Crystals with the antifluorite structure and their lattice parameter a and formation energy

Below, the table shows the lattice parameter a and formation energy of 8 crystals with the antifluorite structure, as we calculate them with SevenNet-l3i5 in SevenNet 0.13.0.

```
crystal,a (Å),formation energy (eV/atom)
Al2Pt,5.95,-0.92
Al2W,6.09,0.79
Cu2Te,6.15,0.09
Mg2Si,6.36,-0.10
Ag2Se,6.47,-0.05
Ca2Si,7.17,-0.43
Sr2Si,7.69,-0.33
Ba2Si,8.07,-0.30
```

The formation energy does not follow the lattice parameter a in any clear way here.